GLLB-SC calculations performed in GPAW 26.7.0 provide the effective hole mass and band gap of the 15 crystals of space group P3m1 collected here. The crystal structures used here had previously been relaxed with LDA.

```
crystal   hole mass (mₑ)  band gap (eV)
Zn4SeS3              0.4           3.11
MgPbTeSe             0.5           1.84
Ge3TeSeS             0.1           0.50
ZnHgS2               0.4           1.09
Si7SnC8              0.7           1.43
Zn2TeSe              0.3           1.22
HgPbTeSe             0.4           0.43
HfSiC2               1.1           2.32
GaBSbP               0.2           1.07
HfSi7C8              0.9           1.89
CdPbTeSe             0.4           1.21
MgPbSe2              0.6           2.05
Ga3AlN4              0.5           4.03
ZnPbTeSe             0.4           0.98
Zn3TeS2              0.3           1.00
```

- A larger band gap is, for most entries, accompanied by a larger effective hole mass.
- The trend does not hold for Zn4SeS3 and Si7SnC8. Although the band gap of Zn4SeS3, 3.11 eV, is larger than that of Si7SnC8, 1.43 eV, the effective hole mass of Zn4SeS3 (0.4 mₑ) is smaller than that of Si7SnC8 (0.7 mₑ).
- With 1.1 mₑ, HfSiC2 has the largest effective hole mass of all entries, whereas the effective hole mass of Ge3TeSeS, 0.1 mₑ, is the smallest.
- Among the entries, 3 crystals contain silicon. Their mean effective hole mass is 0.9 mₑ, against 0.4 mₑ for the rest of the table.